## Computed density of states near the Fermi level and defect formation energy of selected point defects in crystals that contain tantalum

For 15 point defects in crystals that contain tantalum, the density of states near the Fermi level and defect formation energy were calculated with PBE using VASP 6.6.1, and the results are collected in the table below.

| crystal | crystal structure | defect | DOS within 0.4 eV of the Fermi level (states/eV per atom) | defect formation energy (eV) |
|---|---|---|---|---|
| TaN | P-62m | O interstitial, cell of 37 atoms | 0.1 | -2.030 |
| TaMoN2 | Pmm2 | Ta-on-Mo antisite, cell of 32 atoms | 0.4 | -1.551 |
| TaSiC2 | P3m1 | Ta-on-Si antisite (site 1 of 3), cell of 36 atoms | 0.4 | -0.071 |
| TaW | CsCl type | Ta-on-W antisite, cell of 32 atoms | 0.8 | 0.378 |
| Ti3TaSi4 | Pmmm | Si-on-Ti antisite (site 2 of 3), cell of 32 atoms | 0.6 | 1.358 |
| TaNbAl6 | C2/m | Nb-on-Al antisite (next to 8 Al, 1 Nb and 3 Ta), cell of 24 atoms | 0.3 | 1.618 |
| TaCu | R-3m | Ta vacancy, cell of 31 atoms | 0.8 | 2.241 |
| TaW3Si7Ge | Cm | W vacancy (site 1 of 3), cell of 35 atoms | 0.2 | 3.366 |
| TaNb2N3 | P-6m2 | Nb vacancy, cell of 23 atoms | 0.3 | 3.714 |
| TaW2 | Fmmm | W vacancy, −1.2% biaxial strain in the (001) plane, cell of 35 atoms | 0.6 | 3.989 |
| TaB2 | P6/mmm | N interstitial, +0.75% biaxial strain in the (0001) plane, cell of 25 atoms | 0.3 | 4.273 |
| TaNbN2 | Pm | N vacancy (site 3 of 6), cell of 23 atoms | 0.3 | 4.447 |
| ZrTa5C6 | P-3m1 | C interstitial, cell of 37 atoms | 0.3 | 4.515 |
| Ba2TiTaO6 | P4/mmm | O vacancy (next to 1 Ta and 1 Ti), cell of 29 atoms | 0.3 | 6.275 |
| Ba3Ti2TaO9 | P4/mmm | Ti vacancy, cell of 29 atoms | 0.3 | 9.166 |

For this set of crystals, the defect formation energy neither rises nor falls consistently with the density of states near the Fermi level. All defects are neutral, and their energies refer to atoms exchanged with the pure elements.